Minimum direct gaps for a set of crystals that contain oxygen

The table lists 18 crystals that contain oxygen together with their minimum direct gaps, calculated with HSE06 in VASP 6.6.1. The structures used here are those obtained earlier by relaxation with r2SCAN. The mean atomic mass given in the table is not a result of the calculations but follows directly from the chemical formula.

| crystal | structure | minimum direct gap (eV) | mean atomic mass (u) |
|---|---|---|---|
| HfTi2Pb3O9 | Pm | 3.5 | 69.3 |
| Sr2HfPbO6 | Fm-3m | 4.2 | 65.7 |
| La2O3 | R-3c | 5.5 | 65.2 |
| Hf3TiO8 | P-43m | 5.3 | 59.3 |
| Sr3HfTiO7 | I4mm | 3.7 | 50.1 |
| MgCd2O3 | P-3m1 | 2.1 | 49.5 |
| ZrSO | P4/nmm | 1.7 | 46.4 |
| SrCaZrSnO6 | F-43m | 5.5 | 43.4 |
| KAs4BrO6 | P6/mmm | 4.5 | 42.9 |
| LaYSc2O6 | Cm | 4.9 | 41.4 |
| VAgO3 | R-3 | 2.7 | 41.4 |
| ZrO2 | P2_1/c | 5.3 | 41.1 |
| V2Cd2O7 | C2/m | 4.2 | 39.9 |
| Zr3TiO8 | Amm2 | 4.5 | 37.5 |
| SrCaZrTiO6 | F-43m | 4.0 | 36.3 |
| Mg3ZnSn2O8 | R-3m | 3.1 | 36.0 |
| HfTi2SiO8 | C2/m | 3.4 | 35.9 |
| MgO | wurtzite | 5.2 | 20.2 |

No systematic dependence of the mean atomic mass on the minimum direct gap can be discerned among the crystals listed.